The table below collects the minimum direct gap, minimum optical phonon frequency, maximum zone-centre phonon frequency without LO shift and volume per atom of 14 crystals that contain niobium, all of them calculated with r2SCAN in the unnamed plane-wave code.

| crystal | structure | minimum direct gap (eV) | min. optical phonon at Γ (cm⁻¹) | max. phonon at Γ, no LO shift (cm⁻¹) | volume per atom (Å³) |
|---|---|---|---|---|---|
| ScNbSn2O6 | P4/mmm | 1.442 | -243 | 751 | 13.270 |
| YNbO4 | P-4m2 | 2.510 | -206 | 659 | 11.458 |
| Sr2ScNbO6 | P4/mmm | 1.304 | -162 | 794 | 13.309 |
| Sr2ScNbO6 | Fm-3m | 3.273 | -151 | 860 | 13.254 |
| NaCa2Nb3O10 | P4/mmm | 2.521 | -137 | 938 | 14.101 |
| MgNb2Pb3O9 | P-3m1 | 3.109 | -105 | 827 | 13.104 |
| Sr2NbGaO6 | Fm-3m | 3.812 | -95 | 851 | 12.292 |
| Na3NbO8 | I-42m | 3.245 | -62 | 908 | 12.207 |
| Nb2O5 | Pbam | 3.061 | 40 | 991 | 17.188 |
| NbBiO4 | P-1 | 3.062 | 48 | 886 | 13.749 |
| CsNbO3 | P4mm | 3.005 | 89 | 863 | 18.060 |
| NbAlO4 | Pbcn | 3.311 | 91 | 857 | 10.034 |
| Ba3MgNb2O9 | P-3m1 | 3.497 | 99 | 786 | 13.719 |
| Sc2TaNbO8 | P2 | 4.186 | 128 | 827 | 11.641 |

The minimum direct gaps range from 1.304 eV for Sr2ScNbO6 (P4/mmm) up to 4.186 eV for Sc2TaNbO8. Comparing the minimum optical phonon frequency with the minimum direct gap, one finds that the two mostly rise together, a higher minimum optical phonon frequency going with a larger minimum direct gap in most of the table. The tendency does not hold everywhere. Compared with Sr2ScNbO6 (Fm-3m), CsNbO3 has the higher minimum optical phonon frequency (89 cm⁻¹ against -151 cm⁻¹) but a minimum direct gap that is smaller, 3.005 eV against 3.273 eV. NbBiO4 and Sr2NbGaO6 form another such case. The minimum optical phonon frequency of NbBiO4 (48 cm⁻¹) is higher than that of Sr2NbGaO6 (-95 cm⁻¹), and still the minimum direct gap of NbBiO4 is smaller, at 3.062 eV compared with 3.812 eV. The phonon frequencies are listed in the table below, with imaginary frequencies written as negative numbers by convention, so any negative entry marks a structure that is unstable in this form.